### Table of density of states near the Fermi level and Fermi velocity for crystals of space group P3m1

This table holds the density of states near the Fermi level and Fermi velocity that I calculated for 10 crystals of space group P3m1. The calculations were done with PBE in FLEUR. The crystal structures were relaxed beforehand with PBE+D3(BJ). Unlike the other values, the mean atomic mass follows from the formula alone.

| crystal | mean atomic mass (u) | DOS within 0.2 eV of the Fermi level (states/eV per atom) | mean Fermi velocity (×10⁵ m/s) |
|---|---|---|---|
| NbPI | 84 | 0.99 | 3.0 |
| GaSbAs2 | 85 | 0.16 | 5.6 |
| InAuS2 | 94 | 0.18 | 3.7 |
| NbAsI | 98 | 0.78 | 3.6 |
| NbSbI | 114 | 0.87 | 3.4 |
| AuBiS2 | 118 | 0.26 | 4.9 |
| TaAsI | 128 | 0.68 | 4.1 |
| HfTeSe | 128 | 0.22 | 4.2 |
| PtTeSe | 134 | 0.34 | 5.4 |
| NbBiI | 143 | 1.05 | 2.8 |

In most cases a higher density of states near the Fermi level goes along with a lower Fermi velocity. This does not hold for PtTeSe and InAuS2. Although PtTeSe has the higher density of states near the Fermi level (0.34 states/eV per atom against 0.18 states/eV per atom), its Fermi velocity of 5.4 ×10⁵ m/s is higher than that of InAuS2, 3.7 ×10⁵ m/s. The highest density of states near the Fermi level in the table belongs to NbBiI (1.05 states/eV per atom), the lowest to GaSbAs2 (0.16 states/eV per atom).